# Calculated band gaps for crystals that contain oxygen

For 10 crystals that contain oxygen, we compute the band gaps with WC, using FLEUR MaX-R8.1, and collect the results in the table below. Before these calculations, we relax the crystal structures with LDA. The formula of each crystal fixes its mean atomic mass, so this column is not a result of the calculations.

<table>
<tr><th>crystal</th><th>structure</th><th>mean atomic mass (u)</th><th>band gap (eV)</th></tr>
<tr><td>Mg2ZnO3</td><td>P-3m1</td><td>27.00</td><td>3.33</td></tr>
<tr><td>ZrTiO4</td><td>I-4m2</td><td>33.85</td><td>2.29</td></tr>
<tr><td>Zn6WO8</td><td>Fm-3m</td><td>46.94</td><td>0.00</td></tr>
<tr><td>ZnCdO2</td><td>P4/mmm</td><td>52.45</td><td>0.00</td></tr>
<tr><td>BaZrO3</td><td>cubic perovskite</td><td>55.31</td><td>3.23</td></tr>
<tr><td>Sr2HfSnO6</td><td>I4/m</td><td>56.84</td><td>4.46</td></tr>
<tr><td>Ba2TaAsO6</td><td>Fm-3m</td><td>62.65</td><td>2.22</td></tr>
<tr><td>CdO</td><td>rock salt</td><td>64.20</td><td>0.00</td></tr>
<tr><td>Ba2TaSbO6</td><td>Fm-3m</td><td>67.34</td><td>1.62</td></tr>
<tr><td>Ba2TaBiO6</td><td>Fm-3m</td><td>76.06</td><td>2.47</td></tr>
</table>

Sorting the crystals by band gap does not bring the mean atomic mass into any clear order. The series Ba2TaAsO6 2.22 eV, Ba2TaSbO6 1.62 eV, Ba2TaBiO6 2.47 eV replaces one element by the next one down its group, yet the band gap does not change in one direction throughout. WC usually gives band gaps that are smaller than the measured values.